Summary of calculated mean nearest-neighbour distance and density of states near the Fermi level in crystals of three elements

For 7 crystals of three elements, the table gives the mean nearest-neighbour distance and density of states near the Fermi level. These are calculated values, obtained with PBEsol in VASP.

| crystal | mean nearest-neighbour distance (Å) | DOS within 0.2 eV of the Fermi level (states/eV per atom) |
|---|---|---|
| AlNi6Au (P4/mmm) | 2.491 | 1.2 |
| VFeSi2 (P2_1) | 2.303 | 0.8 |
| Zr3WSi2 (Fmm2) | 2.668 | 0.6 |
| HfTiGe2 (Amm2) | 2.637 | 0.5 |
| AlCu2Se2 (I4/mmm) | 2.588 | 0.4 |
| In2TeS (P4/mmm) | 2.945 | 0.4 |
| GePb3C4 (R3m) | 2.091 | 0.2 |

The density of states near the Fermi level and the mean nearest-neighbour distance do not show any clear connection across these crystals. The mean nearest-neighbour distance spans from 2.091 Å for GePb3C4 to 2.945 Å for In2TeS.